# Table of lattice parameter c and density of states near the Fermi level: crystals with the hcp structure

This table holds lattice parameter c and density of states near the Fermi level of 7 crystals with the hcp structure, all worked out by calculation in SIESTA 5.4.2 with AM05.

```
crystal,c (Å),DOS within 0.2 eV of the Fermi level (states/eV per atom)
Be,3.55,0.07
Tl,5.45,0.44
Ta,5.07,1.22
Nb,5.17,1.33
Lu,5.37,1.63
La,6.02,1.84
Y,5.63,1.95
```

As a rule, though with exceptions, a crystal with a larger lattice parameter c here also has a higher density of states near the Fermi level. Tl goes against this. Its lattice parameter c is larger than that of Nb (5.45 Å against 5.17 Å), yet its density of states near the Fermi level is lower (0.44 states/eV per atom against 1.33 states/eV per atom).